**Calculated basal-plane product of resistivity and mean free path, basal-plane phonon-limited resistivity at 300 K, minimum optical phonon frequency and mean nearest-neighbour distance for crystals that contain tungsten**

We ran PBEsol calculations in the unnamed plane-wave code for 15 crystals that contain tungsten. The table gives the resulting basal-plane product of resistivity and mean free path, basal-plane phonon-limited resistivity at 300 K, minimum optical phonon frequency and mean nearest-neighbour distance for each of them.

```json
[
  {"crystal": "TaNbW2 (P4/mmm)", "basal-plane product of resistivity and mean free path (×10⁻¹⁶ Ω m²)": 6.783, "basal-plane phonon-limited resistivity at 300 K (μΩ cm)": 4.7, "min. optical phonon at Γ (cm⁻¹)": 143, "mean nearest-neighbour distance (Å)": 2.777},
  {"crystal": "MgPt2W (P4/mmm)", "basal-plane product of resistivity and mean free path (×10⁻¹⁶ Ω m²)": 9.039, "basal-plane phonon-limited resistivity at 300 K (μΩ cm)": 12.5, "min. optical phonon at Γ (cm⁻¹)": 96, "mean nearest-neighbour distance (Å)": 2.755},
  {"crystal": "TaW2 (I4/mmm)", "basal-plane product of resistivity and mean free path (×10⁻¹⁶ Ω m²)": 9.191, "basal-plane phonon-limited resistivity at 300 K (μΩ cm)": 3.4, "min. optical phonon at Γ (cm⁻¹)": 162, "mean nearest-neighbour distance (Å)": 2.743},
  {"crystal": "TaW2Mo3 (P4/mmm)", "basal-plane product of resistivity and mean free path (×10⁻¹⁶ Ω m²)": 7.875, "basal-plane phonon-limited resistivity at 300 K (μΩ cm)": 4.5, "min. optical phonon at Γ (cm⁻¹)": 95, "mean nearest-neighbour distance (Å)": 2.726},
  {"crystal": "Ti2AlW (P4/mmm)", "basal-plane product of resistivity and mean free path (×10⁻¹⁶ Ω m²)": 10.725, "basal-plane phonon-limited resistivity at 300 K (μΩ cm)": 20.0, "min. optical phonon at Γ (cm⁻¹)": 189, "mean nearest-neighbour distance (Å)": 2.718},
  {"crystal": "TaVW2 (P4/mmm)", "basal-plane product of resistivity and mean free path (×10⁻¹⁶ Ω m²)": 6.175, "basal-plane phonon-limited resistivity at 300 K (μΩ cm)": 6.4, "min. optical phonon at Γ (cm⁻¹)": 139, "mean nearest-neighbour distance (Å)": 2.716},
  {"crystal": "Re2W3 (R-3m)", "basal-plane product of resistivity and mean free path (×10⁻¹⁶ Ω m²)": 5.482, "basal-plane phonon-limited resistivity at 300 K (μΩ cm)": 13.9, "min. optical phonon at Γ (cm⁻¹)": 113, "mean nearest-neighbour distance (Å)": 2.679},
  {"crystal": "Ti2CuW (P4/mmm)", "basal-plane product of resistivity and mean free path (×10⁻¹⁶ Ω m²)": 7.819, "basal-plane phonon-limited resistivity at 300 K (μΩ cm)": 27.6, "min. optical phonon at Γ (cm⁻¹)": 144, "mean nearest-neighbour distance (Å)": 2.678},
  {"crystal": "TiWSi2Ge2 (P4mm)", "basal-plane product of resistivity and mean free path (×10⁻¹⁶ Ω m²)": 12.834, "basal-plane phonon-limited resistivity at 300 K (μΩ cm)": 16.2, "min. optical phonon at Γ (cm⁻¹)": 132, "mean nearest-neighbour distance (Å)": 2.658},
  {"crystal": "TaWSi2Ge2 (P4/mmm)", "basal-plane product of resistivity and mean free path (×10⁻¹⁶ Ω m²)": 17.285, "basal-plane phonon-limited resistivity at 300 K (μΩ cm)": 13.5, "min. optical phonon at Γ (cm⁻¹)": 128, "mean nearest-neighbour distance (Å)": 2.646},
  {"crystal": "TaWMoP3 (P3m1)", "basal-plane product of resistivity and mean free path (×10⁻¹⁶ Ω m²)": 13.919, "basal-plane phonon-limited resistivity at 300 K (μΩ cm)": 21.0, "min. optical phonon at Γ (cm⁻¹)": 127, "mean nearest-neighbour distance (Å)": 2.456},
  {"crystal": "Ta2WCN2 (P-6m2)", "basal-plane product of resistivity and mean free path (×10⁻¹⁶ Ω m²)": 17.975, "basal-plane phonon-limited resistivity at 300 K (μΩ cm)": 37.4, "min. optical phonon at Γ (cm⁻¹)": 121, "mean nearest-neighbour distance (Å)": 2.183},
  {"crystal": "VWC2 (P-3m1)", "basal-plane product of resistivity and mean free path (×10⁻¹⁶ Ω m²)": 7.965, "basal-plane phonon-limited resistivity at 300 K (μΩ cm)": 28.6, "min. optical phonon at Γ (cm⁻¹)": 194, "mean nearest-neighbour distance (Å)": 2.131},
  {"crystal": "WMoC (I-4m2)", "basal-plane product of resistivity and mean free path (×10⁻¹⁶ Ω m²)": 11.381, "basal-plane phonon-limited resistivity at 300 K (μΩ cm)": 20.2, "min. optical phonon at Γ (cm⁻¹)": 132, "mean nearest-neighbour distance (Å)": 2.068},
  {"crystal": "VWN (R3m)", "basal-plane product of resistivity and mean free path (×10⁻¹⁶ Ω m²)": 9.166, "basal-plane phonon-limited resistivity at 300 K (μΩ cm)": 26.6, "min. optical phonon at Γ (cm⁻¹)": 140, "mean nearest-neighbour distance (Å)": 2.049}
]
```

There is no clear connection between the minimum optical phonon frequency and the basal-plane phonon-limited resistivity at 300 K of these crystals. The mean minimum optical phonon frequency is 158 cm⁻¹ for the 3 crystals that contain vanadium and 132 cm⁻¹ for all others. TaNbW2 and Ti2CuW have nearly the same minimum optical phonon frequency (143 cm⁻¹ and 144 cm⁻¹), but clearly different values of the basal-plane phonon-limited resistivity at 300 K: 4.7 μΩ cm and 27.6 μΩ cm.